### Outward shift of the neighbours and defect formation energy in germanium vacancies in crystals that contain tin

Calculations with MACE-MPA-0, performed in MACE 0.3.16, provide the outward shift of the neighbours and defect formation energy of 10 germanium vacancies in crystals that contain tin, which are shown in the table.

| crystal | crystal structure | defect | mean outward shift of neighbours (Å) | defect formation energy (eV) |
|---|---|---|---|---|
| Ge6SnC | P3m1 | Ge vacancy (site 4 of 6), cell of 31 atoms | -0.3 | 1.63 |
| Ge9Sn | R3m | Ge vacancy (site 5 of 9), cell of 29 atoms | -0.3 | 1.91 |
| Si5Ge4Sn | Imm2 | Ge vacancy (next to 2 Ge and 2 Si), cell of 49 atoms | -0.3 | 2.16 |
| Si2GeSn | P-4m2 | Ge vacancy, cell of 31 atoms | -0.4 | 2.36 |
| Si5Ge5Sn2 | P3m1 | Ge vacancy (site 5 of 5), cell of 35 atoms | -0.1 | 2.59 |
| Si8Ge3Sn | P3m1 | Ge vacancy (site 1 of 3), cell of 35 atoms | -0.3 | 2.60 |
| HfSi2Ge2SnN8 | P1 | Ge vacancy (site 1 of 2), cell of 27 atoms | 0.4 | 4.77 |
| SiGe4SnN8 | R3m | Ge vacancy (4-fold site), cell of 27 atoms | 0.1 | 5.97 |
| Zn2GeSnO6 | R3 | Ge vacancy, cell of 39 atoms | 0.2 | 9.21 |
| GeSnO4 | Pmn2_1 | Ge vacancy, cell of 23 atoms | 0.1 | 10.39 |

Crystals with a higher defect formation energy tend to have a larger outward shift of the neighbours as well, although the relation is not strict. A case that does not fit is that of the Ge vacancy in Si2GeSn and the Ge vacancy in Ge6SnC. The defect formation energy is 2.36 eV for the Ge vacancy in Si2GeSn and 1.63 eV for the Ge vacancy in Ge6SnC, and the outward shift of the neighbours is -0.4 Å and -0.3 Å, so the crystal with the higher defect formation energy here has the smaller outward shift of the neighbours. Of all the entries, the Ge vacancy in Ge6SnC shows the lowest defect formation energy and the Ge vacancy in GeSnO4 the highest, with values of 1.63 eV and 10.39 eV respectively. Each defect is taken to be neutral, and its energy is computed for atoms exchanged with the pure elements.